Calculated density, longitudinal speed of sound, transverse speed of sound and Young's modulus of crystals that contain silicon

For 10 crystals that contain silicon, the density, longitudinal speed of sound, transverse speed of sound and Young's modulus come from calculations with MACE-MPA-0 in MACE. The table collects them.

```json
[
  {"crystal": "MoSiN2 (R-3m)", "density (g/cm³)": 6.787, "longitudinal speed of sound (km/s)": 8.265, "transverse speed of sound (km/s)": 4.19, "Young's modulus (GPa)": 315.77},
  {"crystal": "Si22SnC (P1)", "density (g/cm³)": 2.582, "longitudinal speed of sound (km/s)": 7.207, "transverse speed of sound (km/s)": 4.14, "Young's modulus (GPa)": 110.80},
  {"crystal": "Ta5Nb5Si6 (I-4)", "density (g/cm³)": 9.989, "longitudinal speed of sound (km/s)": 6.614, "transverse speed of sound (km/s)": 3.66, "Young's modulus (GPa)": 342.18},
  {"crystal": "Hf3Si3N8 (R3)", "density (g/cm³)": 7.482, "longitudinal speed of sound (km/s)": 5.877, "transverse speed of sound (km/s)": 3.17, "Young's modulus (GPa)": 194.93},
  {"crystal": "Si7GeSn2 (Cm)", "density (g/cm³)": 3.609, "longitudinal speed of sound (km/s)": 5.778, "transverse speed of sound (km/s)": 3.05, "Young's modulus (GPa)": 87.71},
  {"crystal": "NiPdSiGe (Pmc2_1)", "density (g/cm³)": 7.785, "longitudinal speed of sound (km/s)": 5.173, "transverse speed of sound (km/s)": 2.73, "Young's modulus (GPa)": 151.24},
  {"crystal": "ZrSiO4 (F-43m)", "density (g/cm³)": 2.102, "longitudinal speed of sound (km/s)": 7.560, "transverse speed of sound (km/s)": 2.72, "Young's modulus (GPa)": 44.27},
  {"crystal": "SiGe4Sn (P2_1)", "density (g/cm³)": 4.920, "longitudinal speed of sound (km/s)": 4.738, "transverse speed of sound (km/s)": 2.66, "Young's modulus (GPa)": 88.41},
  {"crystal": "ZrWSi2 (Pmc2_1)", "density (g/cm³)": 8.703, "longitudinal speed of sound (km/s)": 5.147, "transverse speed of sound (km/s)": 2.55, "Young's modulus (GPa)": 151.80},
  {"crystal": "Ir4SiGe (R-3m)", "density (g/cm³)": 15.433, "longitudinal speed of sound (km/s)": 4.694, "transverse speed of sound (km/s)": 2.26, "Young's modulus (GPa)": 213.31}
]
```

The density is highest for Ir4SiGe (15.433 g/cm³) and lowest for ZrSiO4 (2.102 g/cm³). As a tendency, the density is higher in crystals whose Young's modulus is higher. MoSiN2 and ZrWSi2 go against this. MoSiN2 has a higher Young's modulus (315.77 GPa against 151.80 GPa), yet its density is lower (6.787 g/cm³ against 8.703 g/cm³). Of the crystals in the table, 3 contain tin. They average 3.704 g/cm³ in density. The remaining crystals average 8.326 g/cm³.